# Calculated minimum direct gaps of crystals that contain lead

VASP was used with revTPSS to calculate the minimum direct gaps of 10 crystals that contain lead. The table gives the results. Relaxation of the structures was done first, with rev-vdW-DF2. The mean atomic mass was worked out from the formula. The calculations did not produce it.

```
crystal      structure  minimum direct gap (eV)  mean atomic mass (u)
Pb2SeS          P4/mmm                     0.27                   131
GePb3O4             Cm                     1.91                    95
Pb8Te2Se3S3         Pm                     0.46                   140
Pb2SeS            Amm2                     1.00                   131
SnPbTeSe           R3m                     0.18                   133
SnPb4Te4S          R3m                     0.56                   149
Pb2SeS            R-3m                     0.38                   131
BaPbO2            Pma2                     1.71                    94
CaPbCl4         P4/nmm                     3.61                    65
MgPbO2            P4mm                     2.06                    66
```

The minimum direct gap is largest for CaPbCl4 and smallest for SnPbTeSe. The values are 3.61 eV and 0.18 eV. Crystals with a higher mean atomic mass mostly have a smaller minimum direct gap.

SnPb4Te4S is an exception. Its mean atomic mass is higher than that of Pb2SeS (P4/mmm), 149 u against 131 u. Yet its minimum direct gap is larger, 0.56 eV against 0.27 eV. The crystals that contain selenium number 5. They have a mean minimum direct gap of 0.46 eV. For the rest it is 1.97 eV. CaPbCl4 and MgPbO2 have nearly the same mean atomic mass, 65 u and 66 u. Their minimum direct gap differs clearly, 3.61 eV against 2.06 eV.